Each row of the table is one of 8 crystals of space group P-3m1. The columns hold density and maximum zone-centre phonon frequency without LO shift. These were obtained from calculations with PBEsol in the unnamed plane-wave code.

```
crystal    density (g/cm³)  max. phonon at Γ, no LO shift (cm⁻¹)
In2AgAu2              11.8                                 164.4
Pd3PtTe4              10.1                                 179.5
In3Ir2                12.6                                 199.4
CuAg5Sn6               8.4                                 210.1
Mg3Bi2                 5.9                                 231.4
SrAl2Ga2               4.0                                 260.0
Zr8Mo4CN3              7.7                                 551.6
LuGa2InO6              7.4                                 677.3
```

As a rule, the density is lower in crystals whose maximum zone-centre phonon frequency without LO shift is higher. Compare Zr8Mo4CN3 with Mg3Bi2. The maximum zone-centre phonon frequency without LO shift is 551.6 cm⁻¹ for Zr8Mo4CN3 and 231.4 cm⁻¹ for Mg3Bi2, so it is higher for Zr8Mo4CN3. The density is 7.7 g/cm³ for Zr8Mo4CN3 and 5.9 g/cm³ for Mg3Bi2, which is higher for Zr8Mo4CN3. Of the crystals in the table, 3 contain indium. Their mean density is 10.6 g/cm³. For the rest the mean is 7.2 g/cm³.